Below are calculated values of the formation energy and volume per atom for 10 crystals of space group Cmcm. The method is MACE-MPA-0, and the program is MACE.

| crystal | formation energy (eV/atom) | volume per atom (Å³) |
|---|---|---|
| Li2AgP | −0.439 | 16.9 |
| Y2HfO5 | −3.722 | 15.9 |
| Y3TaO7 | −3.560 | 13.6 |
| La3ReO8 | −3.017 | 14.4 |
| NiMo3B3 | −0.500 | 10.3 |
| BaCaZnN2 | −0.524 | 20.0 |
| BaSrZr2O6 | −3.380 | 14.9 |
| ZrGa2 | −0.516 | 18.3 |
| LaNiSi2 | −0.828 | 18.1 |
| YSc2N3 | −1.827 | 12.7 |

No clear link between the formation energy and the volume per atom can be seen here. The 4 crystals that contain oxygen have a mean formation energy of −3.420 eV/atom. For the others, the mean is −0.772 eV/atom. At the top of the range in formation energy stands Li2AgP, with −0.439 eV/atom. At the bottom stands Y2HfO5, with −3.722 eV/atom.